## Results for films that contain lead: minimum direct gap and mean nearest-neighbour distance

The table below lists the minimum direct gap and mean nearest-neighbour distance of 13 films that contain lead, which we calculate with PBEsol in Quantum ESPRESSO.

```json
[
  {"crystal": "Pb5Se2S3(11-20)", "crystal structure": "R-3m", "film": "8.5 Å", "minimum direct gap (eV)": 1.2, "mean nearest-neighbour distance (Å)": 2.76},
  {"crystal": "Ba2PbO4(001)", "crystal structure": "I4/mmm", "film": "19.9 Å", "minimum direct gap (eV)": 1.5, "mean nearest-neighbour distance (Å)": 2.29},
  {"crystal": "CdPb3Te4(100)", "crystal structure": "C2/m", "film": "21.9 Å", "minimum direct gap (eV)": 0.7, "mean nearest-neighbour distance (Å)": 3.04},
  {"crystal": "PbCl2(100)", "crystal structure": "Pnma", "film": "11.3 Å", "minimum direct gap (eV)": 2.9, "mean nearest-neighbour distance (Å)": 2.78},
  {"crystal": "ZrTiPb2O6(010)", "crystal structure": "Amm2", "film": "16.0 Å", "minimum direct gap (eV)": 2.4, "mean nearest-neighbour distance (Å)": 2.03},
  {"crystal": "Pb3SeS2(110)", "crystal structure": "I4/mmm", "film": "6.0 Å", "minimum direct gap (eV)": 1.4, "mean nearest-neighbour distance (Å)": 2.70},
  {"crystal": "PbSO3(001)", "crystal structure": "Pnma", "film": "13.5 Å", "minimum direct gap (eV)": 3.6, "mean nearest-neighbour distance (Å)": 1.73},
  {"crystal": "SnPb4Te3S2(11-20)", "crystal structure": "R-3m", "film": "4.4 Å", "minimum direct gap (eV)": 1.3, "mean nearest-neighbour distance (Å)": 2.83},
  {"crystal": "CdPbSeS(11-20)", "crystal structure": "R3m", "film": "6.1 Å", "minimum direct gap (eV)": 2.1, "mean nearest-neighbour distance (Å)": 2.60},
  {"crystal": "PbTe(001)", "crystal structure": "rock salt", "film": "16.1 Å", "minimum direct gap (eV)": 0.7, "mean nearest-neighbour distance (Å)": 3.11},
  {"crystal": "Pb4TeSe2S(100)", "crystal structure": "I4/mmm", "film": "12.3 Å", "minimum direct gap (eV)": 0.6, "mean nearest-neighbour distance (Å)": 2.86},
  {"crystal": "Pb5SeS4(010)", "crystal structure": "Immm", "film": "5.9 Å", "minimum direct gap (eV)": 1.4, "mean nearest-neighbour distance (Å)": 2.69},
  {"crystal": "CdPbS2(10-10)", "crystal structure": "R-3m", "film": "3.5 Å", "minimum direct gap (eV)": 0.9, "mean nearest-neighbour distance (Å)": 2.51}
]
```

PbTe(001) has the largest mean nearest-neighbour distance in the table, 3.11 Å, and PbSO3(001) has the smallest, 1.73 Å. The minimum direct gap and the mean nearest-neighbour distance largely run against each other: a larger minimum direct gap usually comes with a smaller mean nearest-neighbour distance. Compared with CdPbS2(10-10), PbCl2(100) has a larger minimum direct gap, 2.9 eV against 0.9 eV, but a mean nearest-neighbour distance that is larger, 2.78 Å against 2.51 Å.